Here you find 8 point defects in crystals that contain arsenic with their distance to the site's neighbours and change in volume per atom, each calculated with PBEsol in VASP.

```
crystal      crystal structure                      defect  mean distance to neighbours (Å)  change in volume (%)
Ga5SbAs4                   R3m  Si-doped, cell of 30 atoms                            2.428                   0.4
Ga3AgAs2Se2              P-4m2  Al-doped, cell of 32 atoms                            2.440                   0.0
In3AsP2                   P3m1                    16.7% Zn                            2.446                  -4.3
AlGaSbAs                  Pmm2                    12.5% Se                            2.576                  -0.6
In5As4P                    R3m                      25% Ge                            2.659                   0.3
Al4Sb3As                  Amm2  Cd-doped, cell of 32 atoms                            2.734                   0.6
In6Sb5As                  P3m1                    6.67% Sn                            2.770                  -0.1
Ca4BiAs                   I4mm  Ni-doped, cell of 30 atoms                            3.200                   0.0
```

The distance to the site's neighbours ranges from 2.428 Å for Si-doped Ga5SbAs4 up to 3.200 Å for Ni-doped Ca4BiAs. If you sort by change in volume per atom, the distances to the site's neighbours come out with no clear pattern. If you average the distance to the site's neighbours over the 3 crystals that contain gallium, you get 2.481 Å. For the remaining crystals you get 2.762 Å.